## Computed distance to the site's neighbours, substitution energy and change in volume per atom for a set of selenium-doped crystals

The following table lists 20 selenium-doped crystals together with their distance to the site's neighbours, substitution energy and change in volume per atom, values that were obtained from PBEsol calculations carried out in VASP 6.6.1.

```
crystal      crystal structure                      defect  mean distance to neighbours (Å)  substitution energy (eV)  change in volume (%)
GaAl3N4                  Pm-3m  Se-doped, cell of 32 atoms                           2.3170                       7.1                  7.97
Sc5AlN6                   P2/m  Se-doped, cell of 24 atoms                           2.4329                       3.4                  6.05
Ga4InN5                    I-4  Se-doped, cell of 30 atoms                           2.3788                       2.2                  6.03
YSc2N3                   P-3m1  Se-doped, cell of 24 atoms                           2.4791                       2.1                  5.31
Be5SO4                     R3m  Se-doped, cell of 40 atoms                           2.0474                       1.9                  1.24
GaInN2                     R3m  Se-doped, cell of 28 atoms                           2.4717                       1.9                  5.79
ZrOsP                    P-62m  Se-doped, cell of 27 atoms                           2.6127                       1.8                  1.16
AgI                   wurtzite  Se-doped, cell of 36 atoms                           2.5147                       1.2                 -1.75
AlB2Sb2As                 P3m1  Se-doped, cell of 24 atoms                           2.2394                       0.9                 -1.34
MgZn2S3                   P3m1  Se-doped, cell of 48 atoms                           2.4642                       0.6                  0.62
PdS                     P4_2/m  Se-doped, cell of 32 atoms                           2.4128                       0.3                  0.96
Zn2HgS3                   P3m1  Se-doped, cell of 36 atoms                           2.5550                       0.3                  0.77
CuAgS                     Pnma  Se-doped, cell of 24 atoms                           2.4687                       0.2                  0.91
TiRuTe            half-Heusler  Se-doped, cell of 24 atoms                           2.5705                       0.2                 -1.28
Al7Sb3As2P2                R3m  Se-doped, cell of 42 atoms                           2.5795                       0.2                  0.16
Cd2HgS3                   P3m1  Se-doped, cell of 36 atoms                           2.6253                       0.1                  0.75
HgS                zinc blende  Se-doped, cell of 32 atoms                           2.6442                       0.0                  0.80
Cd2Hg4Te3S3               P3m1  Se-doped, cell of 36 atoms                           2.6901                       0.0                  0.73
HgCdTe2                  P-4m2  Se-doped, cell of 32 atoms                           2.6809                      -0.2                 -1.13
Na2Mg2SbAs                Pmma  Se-doped, cell of 24 atoms                           3.0972                      -0.5                 -0.95
```

Within this set, Se-doped GaAl3N4 has the largest change in volume per atom, at 7.97 %, whereas Se-doped AgI has the smallest change in volume per atom, at -1.75 %. On the whole, crystals with a larger change in volume per atom also tend to have a higher substitution energy, although the tendency is not without exceptions. An exception can be seen in Se-doped HgS compared with Se-doped AgI, since Se-doped HgS has a larger change in volume per atom (0.80 % as opposed to -1.75 %) but a lower substitution energy (0.0 eV as opposed to 1.2 eV).